Worked example with films with (101) faces that contain oxygen: surface energy and minimum direct gap

In this example, the unnamed code and r2SCAN were used to calculate the surface energy and minimum direct gap for 19 films with (101) faces that contain oxygen, and the results are collected in the table below.

| crystal | crystal structure | film | surface energy (J/m²) | minimum direct gap (eV) |
|---|---|---|---|---|
| Bi2TeO2(101) | I4/mmm | 11.4 Å | 0.4 | 1.099 |
| LaZnPO(101) | P4/nmm | 10.9 Å | 0.9 | 1.330 |
| TiO2(101) | P4_2/mnm | 9.9 Å | 1.2 | 2.525 |
| HfSnO4(101) | I4_1/amd | 9.7 Å | 1.2 | 2.620 |
| GeO2(101) | rutile | 7.3 Å | 1.8 | 2.879 |
| ScVO4(101) | I4_1/a | 13.2 Å | 0.9 | 2.931 |
| BiVO4(101) | I4_1/a | 9.3 Å | 0.4 | 2.971 |
| Ba3Lu2O6(101) | I4/mmm | 4.2 Å | 0.7 | 3.101 |
| MgTaNbO6(101) | P-42_1m | 8.4 Å | 1.3 | 3.278 |
| YVO4(101) | I4_1/a | 9.1 Å | 1.1 | 3.476 |
| Sr3Al2O6(101) | I4/mmm | 11.0 Å | 1.0 | 3.478 |
| CaMoO4(101) | I4_1/a | 14.2 Å | 0.7 | 3.949 |
| HfGeO4(101) | I4_1/a | 8.8 Å | 1.8 | 4.083 |
| ZrO2(101) | P4_2/nmc | 14.7 Å | 1.3 | 4.295 |
| LaClO(101) | P4/nmm | 14.2 Å | 1.0 | 4.530 |
| LaNbO4(101) | I4_1/a | 14.6 Å | 1.0 | 4.678 |
| CaWO4(101) | I4_1/a | 9.5 Å | 0.7 | 4.829 |
| CO2(101) | P4_12_12 | 9.9 Å | -0.1 | 5.518 |
| SiO2(101) | P4_12_12 | 8.2 Å | 1.2 | 6.183 |

Within this table, knowing the surface energy of a crystal does not help to predict its minimum direct gap in any clear way. Looking down the column, SiO2(101) has the largest minimum direct gap in the table (6.183 eV), while Bi2TeO2(101) has the smallest (1.099 eV).